For 13 crystals of four elements the bulk modulus, Debye temperature and Young's modulus were computed with SevenNet-l3i5+D3(BJ), using SevenNet, and the results are listed below.

```
crystal             bulk modulus (GPa)  elastic Debye temperature (K)  Young's modulus (GPa)
Hf2SiGeO8 (I-4)                    235                          526.0                 247.25
GdY3Sc4O12 (Pm)                    165                          542.4                 197.61
Sc2AsPO8 (I-4m2)                   159                          634.2                 189.52
GaIn4BN6 (P3)                      148                          431.9                 162.35
TiSnPb2O6 (P4mm)                   115                          365.5                 147.59
In2SiGeO7 (Cm)                     129                          442.9                 133.93
Li4TaNb3O12 (R3)                   112                          468.5                 132.15
Sc2TaNbO8 (Cm)                     161                          437.2                 131.19
AlGa2As3N6 (Cm)                     94                          399.9                 105.14
Ba2HfTiSe6 (Fm-3m)                  66                          225.3                  65.76
Zn2GePbP4 (I-4)                     67                          256.0                  62.57
BaSrSn2O4 (P2_1)                    44                          239.2                  55.18
RbInH8N4 (P4/n)                     16                          259.8                  21.91
```

Crystals with a higher bulk modulus tend to have a higher Debye temperature as well, though this is a tendency rather than a strict rule. The trend does not hold everywhere. GaIn4BN6 has a higher bulk modulus than Li4TaNb3O12 (148 GPa vs. 112 GPa), and still its Debye temperature (431.9 K) is lower than that of Li4TaNb3O12 (468.5 K).

Another exception shows up when Hf2SiGeO8 is compared with Sc2AsPO8. The bulk modulus of Hf2SiGeO8 is higher, 235 GPa against 159 GPa, yet its Debye temperature is lower: 526.0 K for Hf2SiGeO8 and 634.2 K for Sc2AsPO8. Of all the entries, Sc2AsPO8 comes out with the highest Debye temperature (634.2 K) and Ba2HfTiSe6 with the lowest (225.3 K).